**How crystals that contain titanium compare: volume per atom, basal-plane product of resistivity and mean free path and basal-plane Drude plasma energy**

This table covers 10 crystals that contain titanium. Its columns show the volume per atom, basal-plane product of resistivity and mean free path and basal-plane Drude plasma energy. Each value is the result of a calculation with PBEsol, done in the unnamed code.

| crystal | structure | volume per atom (Å³) | basal-plane product of resistivity and mean free path (×10⁻¹⁶ Ω m²) | basal-plane Drude plasma energy (eV) |
|---|---|---|---|---|
| Hf2TiSi3 | P-3m1 | 17.6 | 47.2 | 2.3 |
| Ti2N | CdI2 type | 12.1 | 8.3 | 3.8 |
| Ti3In | P4/mmm | 17.6 | 8.1 | 3.9 |
| Ti2AlC | R-3m | 13.7 | 12.9 | 4.1 |
| TiGa2Ag | I-4m2 | 15.9 | 12.4 | 4.4 |
| TiAl | P-6m2 | 16.4 | 8.9 | 4.6 |
| TiIr3 | I4/mmm | 14.2 | 8.9 | 5.1 |
| ZrTiCN | R3m | 11.0 | 10.0 | 6.0 |
| HfTi2CN2 | I4/mmm | 10.3 | 8.6 | 6.1 |
| Ti2NbC2N | I4mm | 10.1 | 8.7 | 6.1 |

The volume per atom and the basal-plane Drude plasma energy tend to move in opposite directions. Where the volume per atom is larger, the basal-plane Drude plasma energy is usually lower. TiAl and Ti2N go against the trend. The volume per atom is 16.4 Å³ for TiAl and 12.1 Å³ for Ti2N. But the basal-plane Drude plasma energy is 4.6 eV for TiAl and 3.8 eV for Ti2N, so it is higher for TiAl. On average, the volume per atom is 10.9 Å³ for the 4 crystals that contain nitrogen, and 15.9 Å³ for the others. These are calculated results. They do not show whether all of the crystals can be made, and some of them exist only on paper.